Consider the following 8 germanium vacancies. Their maximum atomic spin moment and maximum shift of a host atom were calculated using the unnamed plane-wave code at the r2SCAN level, and the results are given in the table.

```
crystal     crystal structure                                      defect  max. spin moment of an atom (μB)  max. shift of a host atom (Å)
ZrHfTiGeO8                I-4                Ge vacancy, cell of 59 atoms                              0.76                          0.143
LaYGeO5                    Pc  Ge vacancy (site 1 of 2), cell of 31 atoms                              0.70                          0.999
SiGe3Sn2N8                R3m                Ge vacancy, cell of 27 atoms                              0.65                          0.320
Si2GeN4                  Imma                Ge vacancy, cell of 55 atoms                              0.51                          0.133
SiGe3O8                    C2  Ge vacancy (site 2 of 2), cell of 23 atoms                              0.85                          0.704
MgZnGe4O10               Amm2  Ge vacancy (site 2 of 2), cell of 47 atoms                              0.88                          1.075
GeO2                 P4_2/mnm                Ge vacancy, cell of 47 atoms                              0.45                          0.114
Cd2GeSnO6                  R3                Ge vacancy, cell of 39 atoms                              0.50                          0.612
```

The maximum atomic spin moment is largest for the Ge vacancy in MgZnGe4O10 (0.88 μB) and smallest for the Ge vacancy in GeO2 (0.45 μB). The maximum atomic spin moment and the maximum shift of a host atom broadly rise together: the crystals with a larger maximum atomic spin moment are, for the most part, those with a larger maximum shift of a host atom. Compare the Ge vacancy in ZrHfTiGeO8 with the Ge vacancy in Cd2GeSnO6. The maximum atomic spin moment of the Ge vacancy in ZrHfTiGeO8 is larger (0.76 μB against 0.50 μB), while its maximum shift of a host atom is smaller (0.143 Å against 0.612 Å).